A table of point defects in crystals that contain silicon with their substitution energy, change in volume per atom and density of states near the Fermi level

We calculated the substitution energy, change in volume per atom and density of states near the Fermi level of 11 point defects in crystals that contain silicon with PBEsol in VASP 6.6.1, and the table collects the results.

| crystal | crystal structure | defect | substitution energy (eV) | change in volume (%) | DOS within 0.4 eV of the Fermi level (states/eV per atom) |
|---|---|---|---|---|---|
| CoNi3Si8 | Cmmm | As-doped, cell of 24 atoms | 1.1 | 1.9 | 0.254 |
| ZrTiSi4 | F222 | Hf-doped, cell of 36 atoms | 0.1 | −0.3 | 0.360 |
| Ti3TaSi4 | Pmmm | As-doped, cell of 32 atoms | 0.1 | 1.3 | 0.593 |
| Ni2MoSi3 | R3m | Sb-doped, cell of 24 atoms | 1.5 | 3.4 | 0.512 |
| CoNiSi4 | P4/mmm | Cu-doped, cell of 24 atoms | 1.7 | 1.1 | 0.183 |
| SrAg2Si2 | I4/mmm | Y-doped, cell of 25 atoms | −0.5 | −1.9 | 0.296 |
| LaCu2Si2 | I4/mmm | Ga-doped, cell of 25 atoms | 0.4 | 0.8 | 0.307 |
| ZrCo2Si2 | I4/mmm | Ru-doped, cell of 25 atoms | 0.3 | 1.7 | 0.558 |
| Si6SnC | R3m | Bi-doped, cell of 32 atoms | 0.9 | 0.7 | 0.185 |
| Zr3TiSi4 | Pm | In-doped, cell of 32 atoms | 2.0 | 1.9 | 0.365 |
| HfTaMoSi6 | P2 | Pb-doped, cell of 36 atoms | 6.0 | 2.9 | 0.343 |

Comparing any two crystals, the one with the larger change in volume per atom usually has the higher substitution energy too. The tendency does not hold for As-doped Ti3TaSi4 and Bi-doped Si6SnC. Although As-doped Ti3TaSi4 has the larger change in volume per atom, 1.3 % compared with 0.7 %, its substitution energy of 0.1 eV is lower than the 0.9 eV of Bi-doped Si6SnC. Among these crystals, Y-doped SrAg2Si2 has the lowest substitution energy, −0.5 eV, while that of Pb-doped HfTaMoSi6 is highest, 6.0 eV. The defects considered are neutral. Atoms removed or added are exchanged with the pure elements.